Using PET-OMat-S in UPET, the formation energy, density and mean nearest-neighbour distance were calculated for 7 crystals of space group Pmma, and these values make up the table below.

```
crystal  formation energy (eV/atom)  density (g/cm³)  mean nearest-neighbour distance (Å)
NbPt                          −0.63             14.4                                 2.82
WMoN2                         −0.38             12.6                                 2.18
FeNi2Pt                       −0.15             12.3                                 2.50
TiCo4W                        −0.14             10.7                                 2.46
ZrTaCu2                        0.03             10.2                                 2.59
LuInCo2                       −0.25              9.8                                 2.55
ZrHfV4                         0.03              8.0                                 2.68
```

In most cases, the crystals with a higher density are the ones whose formation energy is lower, so the two properties tend to change in opposite directions. TiCo4W does not follow this trend, however: its density is higher than that of LuInCo2 (10.7 g/cm³ against 9.8 g/cm³), yet its formation energy, −0.14 eV/atom, is higher than the −0.25 eV/atom of LuInCo2.